Minimum direct gap, mean nearest-neighbour distance and electron affinity across films with (001) faces

Below are 12 films with (001) faces. For each one, the table shows the minimum direct gap, mean nearest-neighbour distance and electron affinity that come out of our PBEsol calculations in GPAW.

| crystal | crystal structure | film | minimum direct gap (eV) | mean nearest-neighbour distance (Å) | electron affinity (eV) |
|---|---|---|---|---|---|
| Sc3Al2N5(001) | – | 11 Å, Al at the surface | 0.21 | 2.100 | 5.2 |
| MgZn2O3(001) | Immm | 13.5 Å | 0.89 | 2.078 | 4.9 |
| ZnO(001) | rock salt | 8.5 Å | 2.24 | 2.118 | 4.4 |
| TaAlO4(001) | P2/c | 4.9 Å | 2.71 | 1.837 | 4.1 |
| PbSe(001) | rock salt | 9.1 Å | 0.65 | 2.956 | 3.8 |
| CaMoO4(001) | I4_1/a | 5.7 Å | 3.65 | 1.852 | 3.7 |
| InI(001) | Cmcm | 11.7 Å | 1.43 | 3.189 | 3.7 |
| Mg2CdO3(001) | – | 7 Å, Mg at the surface | 2.32 | 2.142 | 3.5 |
| Na3PS4(001) | I-43m | 13.8 Å | 2.38 | 2.345 | 3.4 |
| SnF2(001) | P2_12_12_1 | 16.5 Å | 3.96 | 2.078 | 2.4 |
| SrS(001) | – | 15 Å, Sr at the surface | 2.35 | 2.962 | 2.2 |
| RbCl(001) | rock salt | 16.3 Å | 4.81 | 3.252 | 1.2 |

Minimum direct gap and electron affinity tend to pull in opposite directions here: a larger minimum direct gap usually comes with a smaller electron affinity. Take TaAlO4(001) and Mg2CdO3(001). The minimum direct gap of TaAlO4(001) is larger, 2.71 eV against 2.32 eV, but its electron affinity, 4.1 eV, is larger than that of Mg2CdO3(001), 3.5 eV. CaMoO4(001) and SrS(001) break the pattern too: CaMoO4(001) has the larger minimum direct gap (3.65 eV against 2.35 eV), yet its electron affinity is larger, 3.7 eV against 2.2 eV. Of all these crystals, Sc3Al2N5(001) shows the smallest minimum direct gap at 0.21 eV, while RbCl(001) reaches 4.81 eV, the largest minimum direct gap here.